# Summary of minimum direct gaps across crystals of space group I4mm

Calculated minimum direct gaps for 10 crystals of space group I4mm are tabulated here. Method: mBJ, program: VASP 6.6.1. Relaxation was done separately, with PBE, ahead of these calculations. The mean atomic mass follows directly from the formula and is not a calculated value.

| crystal | mean atomic mass (u) | minimum direct gap (eV) |
|---|---|---|
| CaYAlO4 | 31 | 5.529 |
| Sc2AlGa2N5 | 33 | 1.365 |
| LaMgAlO4 | 36 | 3.965 |
| ZrTiGe2O6 | 38 | 3.333 |
| CaTi2PbO6 | 44 | 3.319 |
| LaYMgO4 | 45 | 4.245 |
| YAlInN3 | 45 | 1.801 |
| Sr2ScS3F | 48 | 2.740 |
| LaLuMgO4 | 57 | 4.397 |
| ZrTiPb2O6 | 65 | 3.514 |

CaYAlO4 has the largest minimum direct gap (5.529 eV), Sc2AlGa2N5 the smallest (1.365 eV). The mean atomic mass and the minimum direct gap show no clear relation in this table.